For 8 crystals of space group P-4m2 that contain cobalt, the lattice parameter a and formation energy were calculated with PBE. The program used was Quantum ESPRESSO 7.5. The table below shows the results.

| crystal | a (Å) | formation energy (eV/atom) |
|---|---|---|
| Fe2Co3Ni3 | 3.558 | -0.052 |
| TiNbAl2Co4 | 3.564 | -0.294 |
| FeCoNi3Pt3 | 3.712 | -0.121 |
| Fe2Co3Pt3 | 3.743 | -0.140 |
| Fe2Co3Pd3 | 3.746 | -0.008 |
| Mn2Co2SbAs | 4.017 | -0.113 |
| La2MnCoSi2 | 4.098 | -0.574 |
| TaNb2Co8Mo | 4.740 | -0.104 |

The largest lattice parameter a in the table belongs to TaNb2Co8Mo (4.740 Å), and the smallest to Fe2Co3Ni3 (3.558 Å). Knowing the formation energy of a crystal in this table does not tell us much about its lattice parameter a. The series Fe2Co3Ni3 3.558 Å, Fe2Co3Pd3 3.746 Å, Fe2Co3Pt3 3.743 Å differs in one element only, which moves down a group of the periodic table. Along the series the lattice parameter a goes up at some steps and down at others.